Computed maximum shift of a host atom and outward shift of the neighbours of some point defects in crystals that contain indium

Using UPET 0.3.1, the maximum shift of a host atom and outward shift of the neighbours of 15 point defects in crystals that contain indium were calculated with PET-OMat-S. The results are set out in the table below.

```
crystal     crystal structure                                                       defect  max. shift of a host atom (Å)  mean outward shift of neighbours (Å)
InAlSb2                  P3m1  In-on-Sb antisite (next to 1 Al and 3 In), cell of 36 atoms                           0.12                                 −0.02
In2SbAs                   R3m            In-on-As antisite (site 1 of 2), cell of 32 atoms                           0.15                                  0.12
Na3In2Ag                Fd-3m                          In-on-Na antisite, cell of 24 atoms                           0.08                                 −0.04
AlInP2                    R3m                          In-on-Al antisite, cell of 28 atoms                           0.16                                  0.15
AlGa2In3P6               P31m                           P-on-Ga antisite, cell of 36 atoms                           0.18                                  0.02
ScInCu2O4               P-3m1                                 Sc vacancy, cell of 31 atoms                           0.22                                  0.22
Al3Ga2InN6                 Cm                    N vacancy (site 3 of 6), cell of 23 atoms                           0.16                                 −0.02
Al2Ga3InP6              P-4m2                           P-on-Al antisite, cell of 24 atoms                           0.03                                  0.01
Sc2InN3                  C2/m          N vacancy (next to 2 In and 4 Sc), cell of 35 atoms                           0.21                                  0.02
In3Sb2P                  Imm2                           P-on-Sb antisite, cell of 30 atoms                           0.23                                 −0.21
InNi2SbO6                  R3            Sb-on-Ni antisite (site 2 of 2), cell of 40 atoms                           0.27                                  0.10
InSb              zinc blende                                 In vacancy, cell of 31 atoms                           0.45                                 −0.45
In4Sb2AsP               P-42m                          In-on-As antisite, cell of 32 atoms                           0.22                                  0.12
ScAlInN3                 P3m1          N vacancy (next to 3 In and 3 Sc), cell of 23 atoms                           0.08                                  0.00
ScInN2                   R-3m                   N vacancy (next to 6 Sc), cell of 31 atoms                           0.06                                  0.06
```

Ordering the crystals by maximum shift of a host atom does not bring any evident order to their outward shift of the neighbours. No crystal in the table exceeds the Sc vacancy in ScInCu2O4 in outward shift of the neighbours, which reaches 0.22 Å there, and none falls below the In vacancy in InSb, at −0.45 Å.